We calculated the elastic constant C13 and elastic constant C44 of 8 crystals that contain tellurium with SevenNet-l3i5, using SevenNet 0.13.0. The table collects the results. Calculations of this kind do not show whether all of these crystals can be made, and some of them exist only on paper.

| crystal | C13 (GPa) | C44 (GPa) |
|---|---|---|
| Mg6TeSe2S3 (P4/mmm) | 40.2 | 36.8 |
| ScAlCdTe4 (I-4) | 17.2 | 13.5 |
| Mn2ZnCdTe4 (R3m) | 27.8 | 11.5 |
| Hg5Te4S (R3m) | 21.9 | 10.2 |
| MnZnTe2 (P312) | 32.9 | 7.3 |
| TiPbTeO2 (P4/mmm) | 26.3 | 3.1 |
| BaTiTe3 (P3m1) | 32.5 | 1.5 |
| CdPbTe2 (P3m1) | 20.5 | 0.3 |

The elastic constant C13 ranges from 17.2 GPa for ScAlCdTe4 up to 40.2 GPa for Mg6TeSe2S3. The elastic constant C13 and the elastic constant C44 vary here without any clear connection. Mean elastic constant C13: 21.8 GPa for the 3 crystals that contain cadmium, 30.8 GPa for all others.